For 13 crystals that contain phosphorus, effective electron mass, band gap and volume per atom were calculated with GFN1-xTB, using tblite 0.8.0. The table gives the results.

| crystal | electron mass (mₑ) | band gap (eV) | volume per atom (Å³) |
|---|---|---|---|
| B4P3N (Pmm2) | 0.67 | 1.867 | 10.322 |
| B12Bi2SbAs3P6 (Pm) | 0.54 | 1.107 | 13.669 |
| B5As4P (R3m) | 0.38 | 1.392 | 12.840 |
| B8P3N5 (Cm) | 0.97 | 1.897 | 8.104 |
| B4AsP3 (P-43m) | 0.44 | 1.843 | 12.255 |
| B8PN7 (Fmm2) | 0.59 | 1.716 | 9.774 |
| B6P5N (P-62m) | 0.23 | 0.488 | 15.469 |
| B3PN2 (Imm2) | 0.65 | 3.205 | 7.784 |
| B2PN (I-42d) | 0.69 | 2.902 | 8.678 |
| B6PN5 (P-62m) | 0.49 | 1.109 | 9.861 |
| B2PN (Ima2) | 0.88 | 1.599 | 8.948 |
| B3AsP2 (I-4m2) | 0.43 | 1.749 | 12.333 |
| B6PN5 (P31m) | 1.63 | 5.415 | 6.848 |

Of all entries, B6PN5 (P31m) shows the largest effective electron mass (1.63 mₑ) and B6P5N the smallest (0.23 mₑ). Sorting by effective electron mass brings out an inverse trend. A larger effective electron mass generally means a smaller volume per atom. Against the trend, B2PN (Ima2) has a larger effective electron mass than B3PN2, 0.88 mₑ against 0.65 mₑ, and a volume per atom that is larger, 8.948 Å³ against 7.784 Å³. The same break shows for B4P3N against B8PN7. With the larger effective electron mass, 0.67 mₑ against 0.59 mₑ, B4P3N still has a volume per atom that is larger, 10.322 Å³ against 9.774 Å³.